For 8 crystals of space group P3m1 that contain selenium, the table gives the effective electron mass, band gap and lattice parameter a obtained from r2SCAN+D4 calculations in the unnamed plane-wave code. The mean atomic mass is not a calculated result but follows from the formula.

<table>
<tr><th>crystal</th><th>electron mass (mₑ)</th><th>band gap (eV)</th><th>a (Å)</th><th>mean atomic mass (u)</th></tr>
<tr><td>Al4Se3S</td><td>0.739</td><td>1.6</td><td>3.700</td><td>47.11</td></tr>
<tr><td>Ga3InSe2S2</td><td>0.175</td><td>1.5</td><td>3.739</td><td>68.26</td></tr>
<tr><td>Al4TeSe2S</td><td>0.479</td><td>1.1</td><td>3.788</td><td>53.19</td></tr>
<tr><td>Ga4TeSe2S</td><td>0.172</td><td>1.1</td><td>3.800</td><td>74.56</td></tr>
<tr><td>In4Se3S</td><td>0.138</td><td>0.9</td><td>3.990</td><td>91.03</td></tr>
<tr><td>MgZn4CdSe6</td><td>0.140</td><td>1.7</td><td>4.062</td><td>72.67</td></tr>
<tr><td>Mg3Zn2CdSe6</td><td>0.162</td><td>1.9</td><td>4.143</td><td>65.83</td></tr>
<tr><td>Mg4ZnCdSe6</td><td>0.186</td><td>2.1</td><td>4.183</td><td>62.40</td></tr>
</table>

- At 0.739 mₑ, the effective electron mass of Al4Se3S is the largest in the set. That of In4Se3S, 0.138 mₑ, is the smallest.
- Taken over the whole table, a smaller effective electron mass is mostly found together with a higher mean atomic mass.
- Compare Ga3InSe2S2 and Mg3Zn2CdSe6. Although the mean atomic mass of Ga3InSe2S2 is higher (68.26 u against 65.83 u), its effective electron mass (0.175 mₑ) is larger than the 0.162 mₑ of Mg3Zn2CdSe6.

Calculations of this kind do not show whether all of these crystals can be made, and some exist only on paper.